**Point defects in crystals that contain germanium: calculated change in volume per atom and distance to the site's neighbours**

Calculated values of the change in volume per atom and distance to the site's neighbours are reported here for 13 point defects in crystals that contain germanium. All calculations were carried out in UPET 0.3.1 at the PET-MAD-S 1.6 level.

```
crystal      crystal structure                      defect  change in volume (%)  mean distance to neighbours (Å)
Si3Ge                      R3m   P-doped, cell of 28 atoms                 −1.15                           2.3338
Si10GeSn                    Cm                     3.33% P                 −0.57                           2.3603
Si4GeSn2C5                  Pm  In-doped, cell of 24 atoms                 −0.30                           2.3716
Si4GeC3                  P-43m   P-doped, cell of 64 atoms                 −0.20                           1.9693
Si3Ge2                    C2/m  As-doped, cell of 40 atoms                  0.07                           2.4668
Pd3Pt3Si2Ge               Amm2                    11.1% Cd                  0.11                           2.8592
Ti3GeC2               P6_3/mmc                     8.33% B                  0.71                           2.1889
Si5Ge5Pb2                 P3m1  Bi-doped, cell of 36 atoms                  0.73                           2.6417
Ti4Si7Ge                    C2                    4.76% Ga                  0.79                           2.7037
Si7Ge3                      Cm  Bi-doped, cell of 30 atoms                  2.27                           2.6368
Si2Ge3Sn                  P3m1                    8.33% Sb                  2.44                           2.6841
NbMoSi2Ge2                  Pm                      25% In                  4.24                           2.8743
Ge4Sn                    I-4m2                    12.5% Sb                  6.88                           2.7713
```

Of all entries, NbMoSi2Ge2 with 25% In has the largest distance to the site's neighbours, at 2.8743 Å, while P-doped Si4GeC3 has the smallest, at 1.9693 Å. A tendency is seen for the change in volume per atom to rise with the distance to the site's neighbours: a larger distance to the site's neighbours mostly goes with a larger change in volume per atom. One exception is given by Pd3Pt3Si2Ge with 11.1% Cd, whose distance to the site's neighbours (2.8592 Å) is larger than that of Bi-doped Si7Ge3 (2.6368 Å) while its change in volume per atom (0.11 %) is smaller than that of Bi-doped Si7Ge3 (2.27 %). A further exception is found for In-doped Si4GeSn2C5 and Ti3GeC2 with 8.33% B: the distance to the site's neighbours of In-doped Si4GeSn2C5 is larger (2.3716 Å against 2.1889 Å), yet its change in volume per atom is smaller (−0.30 % against 0.71 %). A clear difference in change in volume per atom is found between Pd3Pt3Si2Ge with 11.1% Cd (0.11 %) and NbMoSi2Ge2 with 25% In (4.24 %), despite a nearly identical distance to the site's neighbours of 2.8592 Å and 2.8743 Å. A mean distance to the site's neighbours of 2.1766 Å is found for the 3 crystals that contain carbon, compared with 2.6332 Å for the rest.